## Computed electron affinity, mean nearest-neighbour distance, ionisation energy and minimum direct gap for films that contain gallium

The electron affinity, mean nearest-neighbour distance, ionisation energy and minimum direct gap reported here for 15 films that contain gallium are calculated values. They were obtained with Quantum ESPRESSO, using PBE.

| crystal | crystal structure | film | electron affinity (eV) | mean nearest-neighbour distance (Å) | ionisation energy (eV) | minimum direct gap (eV) |
|---|---|---|---|---|---|---|
| K3GaP2(110) | C2/c | 21.8 Å | 2.352 | 2.725 | 3.486 | 1.198 |
| ScGaN2(11-20) | P3m1 | 8.4 Å | 2.580 | 1.975 | 4.375 | 1.796 |
| Al5Ga2N7(11-20) | – | 11 Å, Ga at the surface | 3.450 | 1.882 | 6.030 | 2.580 |
| LaGaO3(11-20) | R-3c | 8.4 Å | 3.498 | 2.039 | 6.076 | 2.660 |
| AlGa3Sb2As2(11-20) | P3m1 | 4.2 Å | 3.714 | 2.485 | 5.293 | 1.579 |
| AlGaO3(100) | C2/m | 5.9 Å | 3.847 | 1.856 | 6.844 | 2.997 |
| GaSb(110) | – | 9 Å, Sb at the surface | 4.014 | 2.678 | 4.546 | 0.844 |
| Ga5AsP4(100) | Imm2 | 7.9 Å | 4.017 | 2.369 | 5.282 | 1.265 |
| Al3Ga2As5(11-20) | R3m | 8.1 Å | 4.084 | 2.463 | 5.186 | 1.493 |
| GaInAsP(010) | Pmc2_1 | 14.3 Å | 4.100 | 2.477 | 4.821 | 0.721 |
| GaP(110) | zinc blende | 11.7 Å | 4.118 | 2.362 | 5.327 | 1.755 |
| Ga2O3(0001) | – | 9 Å, Ga at the surface | 4.166 | 1.897 | 6.833 | 2.728 |
| Ga2SbP(110) | – | 9 Å, P at the surface | 4.552 | 2.488 | 4.875 | 0.478 |
| Ga4InAs5(11-20) | R3m | 6.2 Å | 4.575 | 2.497 | 4.987 | 0.709 |
| GaIn3O6(0001) | – | 10 Å, Ga at the surface | 5.348 | 2.029 | 6.977 | 1.657 |

- The mean nearest-neighbour distances and minimum direct gaps in the table are broadly anticorrelated: crystals with a larger mean nearest-neighbour distance mostly show a smaller minimum direct gap.
- This trend is not followed by K3GaP2(110) and Ga2SbP(110). For K3GaP2(110), the mean nearest-neighbour distance is 2.725 Å and the minimum direct gap is 1.198 eV, while for Ga2SbP(110) they are 2.488 Å and 0.478 eV. Thus the mean nearest-neighbour distance of K3GaP2(110) is larger, but its minimum direct gap is larger.
- LaGaO3(11-20) and ScGaN2(11-20) constitute a further exception. The mean nearest-neighbour distance of LaGaO3(11-20) (2.039 Å) is larger than that of ScGaN2(11-20) (1.975 Å), but its minimum direct gap (2.660 eV) is larger than that of ScGaN2(11-20) (1.796 eV).
- The mean nearest-neighbour distance of Al3Ga2As5(11-20) is 2.463 Å, close to the 2.488 Å of Ga2SbP(110), whereas the minimum direct gap is 1.493 eV for Al3Ga2As5(11-20) and 0.478 eV for Ga2SbP(110).
- The minimum direct gap is largest for AlGaO3(100) (2.997 eV) and smallest for Ga2SbP(110) (0.478 eV).
- Among the crystals in the table, 4 contain oxygen. Their mean minimum direct gap is 2.510 eV, while that of the others is 1.311 eV.